Listed below are the minimum direct gaps of 17 crystals that contain tin, as calculated with LDA in GPAW 26.7.0. No calculation is needed for the mean atomic mass, which follows from the formula alone.

| crystal | structure | mean atomic mass (u) | minimum direct gap (eV) |
|---|---|---|---|
| SnSeS | R3m | 76.58 | 0.42 |
| HfTl4SnF12 | P-3m1 | 74.59 | 4.08 |
| ZrSnPb2O6 | Pmm2 | 72.03 | 2.50 |
| Hf3SnO8 | Amm2 | 65.18 | 3.16 |
| Hf3SnO8 | Pmm2 | 65.18 | 2.88 |
| ZrSnS4 | Imma | 56.36 | 0.23 |
| ZrSnS4 | P-3m1 | 56.36 | 1.38 |
| Ba2TiSnO6 | P4/mmm | 53.72 | 2.98 |
| SnO2 | Pa-3 | 50.24 | 1.31 |
| ZrGe2SnO6 | Fm-3m | 45.12 | 1.68 |
| TiSn3O8 | I-42m | 44.33 | 2.40 |
| Sr2TiSnO6 | P4/mmm | 43.78 | 3.13 |
| SiGeSnN4 | P2_1/m | 39.35 | 1.93 |
| MgSnO3 | P4mm | 38.20 | 1.59 |
| MgSnO3 | R-3 | 38.20 | 3.10 |
| SnAs2O7 | P2_1/c | 38.05 | 2.16 |
| Ti3SnO8 | C2/m | 32.53 | 1.66 |

Sorting the entries by mean atomic mass does not put them in any recognisable order of minimum direct gap.